Formation energy and minimum direct gap of crystals that contain barium

All formation energy and minimum direct gap values in the following table come from optB88-vdW calculations in CP2K. The table covers 8 crystals that contain barium.

```json
[
  {"crystal": "Ba3PbS4 (Pm-3m)", "formation energy (eV/atom)": -1.98, "minimum direct gap (eV)": 1.8},
  {"crystal": "BaZrS3 (P3m1)", "formation energy (eV/atom)": -1.87, "minimum direct gap (eV)": 1.4},
  {"crystal": "Ba3GeS4 (Pm-3m)", "formation energy (eV/atom)": -1.79, "minimum direct gap (eV)": 1.5},
  {"crystal": "BaHfS3 (P3m1)", "formation energy (eV/atom)": -1.85, "minimum direct gap (eV)": 1.7},
  {"crystal": "Ba4Te3S (Pm-3m)", "formation energy (eV/atom)": -1.95, "minimum direct gap (eV)": 1.6},
  {"crystal": "BaTiS3 (P3m1)", "formation energy (eV/atom)": -1.60, "minimum direct gap (eV)": 0.8},
  {"crystal": "Ba3SnS4 (Pm-3m)", "formation energy (eV/atom)": -1.92, "minimum direct gap (eV)": 1.2},
  {"crystal": "BaGeCl4 (P4/nmm)", "formation energy (eV/atom)": -1.96, "minimum direct gap (eV)": 3.1}
]
```

Of all entries, BaGeCl4 has the largest minimum direct gap, at 3.1 eV, and BaTiS3 the smallest, at 0.8 eV. As a rule, where the formation energy is higher, the minimum direct gap is smaller. Not every pair fits. The minimum direct gap of Ba3GeS4 is larger than that of Ba3SnS4 (1.5 eV against 1.2 eV), although the formation energy of Ba3GeS4 is higher (-1.79 eV/atom against -1.92 eV/atom). Compare Ba4Te3S and BaGeCl4: almost equal in formation energy, at -1.95 eV/atom and -1.96 eV/atom, yet far apart in minimum direct gap, at 1.6 eV and 3.1 eV.